# Results for crystals of space group I222: formation energy and band gap

The table lists the formation energy and band gap of 6 crystals of space group I222, calculated with r2SCAN in GPAW. The column for mean atomic mass follows directly from each formula and involves no calculation of the crystal.

| crystal | formation energy (eV/atom) | mean atomic mass (u) | band gap (eV) |
|---|---|---|---|
| InTlS2 | -0.47 | 95.8 | 0.8 |
| GaTlS2 | -0.44 | 84.6 | 0.9 |
| AlGaIn2Se4 | -0.42 | 80.3 | 0.0 |
| HfTa4NbSi12 | -0.47 | 74.0 | 0.0 |
| ZrHf4GeO12 | -3.10 | 59.4 | 5.0 |
| Na4ZnCdS4 | -1.13 | 39.8 | 2.6 |

The band gap and the formation energy tend to move in opposite directions. Where the band gap is larger, the formation energy is mostly lower. GaTlS2 departs from the tendency relative to HfTa4NbSi12: a larger band gap (0.9 eV against 0.0 eV) with a higher formation energy (-0.44 eV/atom against -0.47 eV/atom).